Recorded below are the maximum zone-centre phonon frequency without LO shift and Young's modulus of 14 crystals that contain aluminium. Every value was calculated with SevenNet-l3i5 using SevenNet.

```
crystal         structure  max. phonon at Γ, no LO shift (cm⁻¹)  Young's modulus (GPa)
LuAlGa2O6              R3                                646.80                 196.34
Ta2Al8NiCu         P4/mmm                                432.86                 124.73
Zr3Al3Ag2Pd         P-62m                                334.16                  76.89
NbAlPb2O6           Fm-3m                                781.55                 203.37
Al5Ni              P4/mmm                                327.88                  77.52
Al2CO                 R3m                                771.88                 162.25
LaYAl2O6           P2_1/c                                836.79                 131.26
VAlAg4O6             F222                                608.03                  82.29
SrAl2PbO6          P4/mmm                                648.38                 152.41
ScAlIn2N4              Cm                                624.31                 140.87
Al2Cu3S6               R3                                423.86                  46.91
NbAlN2                P-6                                632.81                 222.19
AlGaAu       half-Heusler                                175.23                  28.15
Zr6AlSb              C2/m                                242.23                  61.17
```

On the whole, the Young's modulus is higher where the maximum zone-centre phonon frequency without LO shift is higher. A departure from this is found for LaYAl2O6 and NbAlN2. Although the maximum zone-centre phonon frequency without LO shift of LaYAl2O6 is higher (836.79 cm⁻¹ versus 632.81 cm⁻¹), its Young's modulus is lower (131.26 GPa versus 222.19 GPa). Dividing the table by whether the crystals contain oxygen gives a mean Young's modulus of 154.65 GPa for the 6 that do and 97.30 GPa for those that do not.